Using CP2K with PBE+D3, we computed the band gap, density and volume per atom of 17 crystals that contain iodine. The table gives the values. The mean atomic mass in the table was taken from the formula, not calculated.

| crystal | structure | mean atomic mass (u) | band gap (eV) | density (g/cm³) | volume per atom (Å³) |
|---|---|---|---|---|---|
| Cs4SnPI3 | P-6m2 | 118.0 | 0.000 | 3.3 | 59.01 |
| CsSnI3 | cubic perovskite | 126.5 | 0.191 | 4.3 | 49.24 |
| Cs2NaBiI6 | I4/mmm | 125.9 | 1.905 | 4.4 | 47.53 |
| Rb2SnI6 | Fm-3m | 116.8 | 0.000 | 4.3 | 45.51 |
| CsGeI3 | cubic perovskite | 117.2 | 0.370 | 4.5 | 43.55 |
| CsPbIBrCl | Pmmm | 116.5 | 1.368 | 4.5 | 43.37 |
| K3HI2 | P4/mmm | 62.0 | 3.339 | 2.4 | 43.00 |
| CdHgI4 | P-4m2 | 136.8 | 1.474 | 5.4 | 41.97 |
| Bi2TeI | R-3m | 168.1 | 0.000 | 7.3 | 38.46 |
| AuI | P4_2/ncm | 161.9 | 1.110 | 8.4 | 32.02 |
| BiAsPI | P3m1 | 110.4 | 0.000 | 6.6 | 27.64 |
| Ag2IBr | Imm2 | 105.6 | 0.563 | 6.6 | 26.39 |
| Sr2CuI2O2 | I4/mmm | 74.9 | 0.000 | 5.3 | 23.57 |
| Bi4PIO4 | C2/m | 105.8 | 0.269 | 8.5 | 20.56 |
| KIO3 | R3m | 42.8 | 1.842 | 3.9 | 18.42 |
| KIO3 | P1 | 42.8 | 2.143 | 3.9 | 18.37 |
| AgIO4 | I-42m | 49.8 | 0.000 | 5.0 | 16.68 |

- In most cases, the crystals with the higher mean atomic mass also showed the larger volume per atom.
- An exception to this was found in AuI compared with Rb2SnI6: 161.9 u against 116.8 u for the mean atomic mass, which is higher for AuI, but 32.02 Å³ against 45.51 Å³ for the volume per atom, which is smaller for AuI.
- Of the crystals in the table, Cs4SnPI3 had the largest volume per atom (59.01 Å³) and AgIO4 the smallest volume per atom (16.68 Å³).

With PBE+D3, calculated band gaps usually come out smaller than measured values.